Computed distance to the site's neighbours, change in volume per atom and gap between filled and empty levels across zirconium-doped crystals that contain oxygen

The values below are distance to the site's neighbours, change in volume per atom and gap between filled and empty levels of 11 zirconium-doped crystals that contain oxygen, computed with r2SCAN as implemented in VASP.

```json
[
  {"crystal": "HfO2", "crystal structure": "Pca2_1", "defect": "Zr-doped, cell of 24 atoms", "mean distance to neighbours (Å)": 2.161, "change in volume (%)": 0.48, "gap between filled and empty levels (eV)": 4.749},
  {"crystal": "HfTiO4", "crystal structure": "Pmc2_1", "defect": "Zr-doped, cell of 24 atoms", "mean distance to neighbours (Å)": 2.029, "change in volume (%)": 0.33, "gap between filled and empty levels (eV)": 3.169},
  {"crystal": "TiZn2O4", "crystal structure": "P4_322", "defect": "Zr-doped, cell of 28 atoms", "mean distance to neighbours (Å)": 2.093, "change in volume (%)": 2.37, "gap between filled and empty levels (eV)": 2.888},
  {"crystal": "SrTiO3", "crystal structure": "cubic perovskite", "defect": "Zr-doped, cell of 35 atoms", "mean distance to neighbours (Å)": 2.056, "change in volume (%)": 2.68, "gap between filled and empty levels (eV)": 2.422},
  {"crystal": "HfSiO4", "crystal structure": "Cmmm", "defect": "Zr-doped, cell of 24 atoms", "mean distance to neighbours (Å)": 2.070, "change in volume (%)": 0.57, "gap between filled and empty levels (eV)": 2.304},
  {"crystal": "YAlO3", "crystal structure": "R32", "defect": "Zr-doped, cell of 40 atoms", "mean distance to neighbours (Å)": 2.178, "change in volume (%)": -0.78, "gap between filled and empty levels (eV)": 1.218},
  {"crystal": "YTaO4", "crystal structure": "C2/c", "defect": "Zr-doped, cell of 24 atoms", "mean distance to neighbours (Å)": 2.247, "change in volume (%)": -2.51, "gap between filled and empty levels (eV)": 0.085},
  {"crystal": "Ta2O5", "crystal structure": "Cmmm", "defect": "Zr-doped, cell of 28 atoms", "mean distance to neighbours (Å)": 2.088, "change in volume (%)": 1.60, "gap between filled and empty levels (eV)": 0.000},
  {"crystal": "ZnO", "crystal structure": "wurtzite", "defect": "Zr-doped, cell of 36 atoms", "mean distance to neighbours (Å)": 1.991, "change in volume (%)": 3.55, "gap between filled and empty levels (eV)": 0.000},
  {"crystal": "TaNbO5", "crystal structure": "P2/m", "defect": "Zr-doped, cell of 28 atoms", "mean distance to neighbours (Å)": 2.082, "change in volume (%)": 1.58, "gap between filled and empty levels (eV)": 0.000},
  {"crystal": "La2O3", "crystal structure": "P-3m1", "defect": "Zr-doped, cell of 30 atoms", "mean distance to neighbours (Å)": 2.271, "change in volume (%)": -2.55, "gap between filled and empty levels (eV)": 0.000}
]
```

The distance to the site's neighbours ranges from 1.991 Å for Zr-doped ZnO to 2.271 Å for Zr-doped La2O3. As a tendency, distance to the site's neighbours and change in volume per atom move in opposite directions across these crystals. Compare Zr-doped TiZn2O4 and Zr-doped HfTiO4: the distance to the site's neighbours is 2.093 Å for Zr-doped TiZn2O4 and 2.029 Å for Zr-doped HfTiO4, yet the change in volume per atom of Zr-doped TiZn2O4, 2.37 %, is larger than that of Zr-doped HfTiO4, 0.33 %. A mean distance to the site's neighbours of 2.059 Å holds for the 3 crystals that contain titanium, and a mean of 2.136 Å for all others.